**Density, density of states near the Fermi level and lattice parameter a computed for crystals of space group P4mm that contain antimony**

What follows are calculated density, density of states near the Fermi level and lattice parameter a for 8 crystals of space group P4mm that contain antimony. I did the calculations in Quantum ESPRESSO at the PBEsol level. Unlike the other columns, the mean atomic mass needs no calculation. The formula determines it.

| crystal | density (g/cm³) | DOS within 0.2 eV of the Fermi level (states/eV per atom) | a (Å) | mean atomic mass (u) |
|---|---|---|---|---|
| Co3Pd3Sb2 | 10.9 | 0.7 | 3.8459 | 92.45 |
| Co3Ni3Sb2 | 10.1 | 0.8 | 3.6631 | 74.55 |
| Li2PbBiSb | 6.6 | 0.4 | 4.0749 | 110.36 |
| CoSbSe3 | 6.4 | 0.8 | 4.1873 | 83.52 |
| Ba2VSbN4 | 6.2 | 0.3 | 4.0639 | 62.92 |
| Mn2Cu2SbAs | 7.9 | 0.6 | 3.8117 | 72.27 |
| Ru4SbP | 10.3 | 0.9 | 3.8186 | 92.84 |
| CoSbS3 | 4.9 | 0.7 | 4.1831 | 55.37 |

The lattice parameter a ranges from 3.6631 Å for Co3Ni3Sb2 up to 4.1873 Å for CoSbSe3. I see a general trend: a larger lattice parameter a usually comes with a lower density. One case that goes against this is Co3Pd3Sb2 and Co3Ni3Sb2: Co3Pd3Sb2 has the larger lattice parameter a of the two (3.8459 Å against 3.6631 Å), yet its density of 10.9 g/cm³ is higher than the 10.1 g/cm³ of Co3Ni3Sb2.